Using the unnamed code with r2SCAN, we computed the volume per atom and formation energy of 10 crystals of three elements, and the table reports the results.

```
crystal,volume per atom (Å³),formation energy (eV/atom)
CsVI3 (P6_3/mmc),40.59,-1.40
RbCuSe (half-Heusler),29.12,-0.11
InAgS2 (Pna2_1),24.65,-0.59
LiSbS2 (P2_1/m),21.98,-0.77
Li5In3O4 (P2),15.62,-1.41
YNi2Si2 (I4/mmm),14.80,-0.88
LiMgPt6 (P4/mmm),14.73,-0.54
ScSiO (R-3m),14.66,-2.25
ThZr2O6 (P-31m),14.30,-3.77
TiCo6Ge6 (P6/mmm),12.60,-0.16
```

For these crystals, knowing the volume per atom says little about the formation energy. The 3 crystals that contain oxygen have a mean volume per atom of 14.86 Å³, the others one of 22.64 Å³.